The defect formation energy and gap between filled and empty levels of 8 point defects in crystals that contain aluminium are tabulated below. I obtained them from calculations with PBEsol, carried out in SIESTA.

```
crystal,crystal structure,defect,defect formation energy (eV),gap between filled and empty levels (eV)
Sc2AlGaO6,R3,"Al-on-Ga antisite, cell of 40 atoms",-2.874,4.338
AlGaIn2N4,I-4,"Al-on-In antisite (site 2 of 2), cell of 32 atoms",-2.650,1.183
AlIn3N4,P-43m,"O interstitial, cell of 33 atoms",0.538,0.336
AlGa2As3,Imm2,"As-on-Ga antisite, cell of 30 atoms",2.085,0.518
AlGa3Sb4,Amm2,"Sb vacancy (next to 2 Al and 2 Ga), cell of 31 atoms",2.875,0.000
Ga3AlAs4,R3m,"Al vacancy, cell of 31 atoms",3.552,0.000
AlIn2N3,Cmc2_1,"In-on-Al antisite, cell of 36 atoms",3.652,0.949
Al6As5P,Cm,"Al vacancy (site 3 of 4), cell of 35 atoms",4.343,0.000
```

I find the highest defect formation energy for the Al vacancy in Al6As5P, 4.343 eV, and the lowest defect formation energy for the Al-on-Ga antisite in Sc2AlGaO6, −2.874 eV. I see a tendency for the gap between filled and empty levels to run against the defect formation energy: where the defect formation energy is higher, the gap between filled and empty levels is mostly smaller. An example against the trend: the In-on-Al antisite in AlIn2N3 has a higher defect formation energy than the O interstitial in AlIn3N4, 3.652 eV compared with 0.538 eV, and still a larger gap between filled and empty levels, 0.949 eV compared with 0.336 eV. Crystals that contain arsenic (3 of them) average 3.327 eV in defect formation energy, while the remaining ones average 0.308 eV.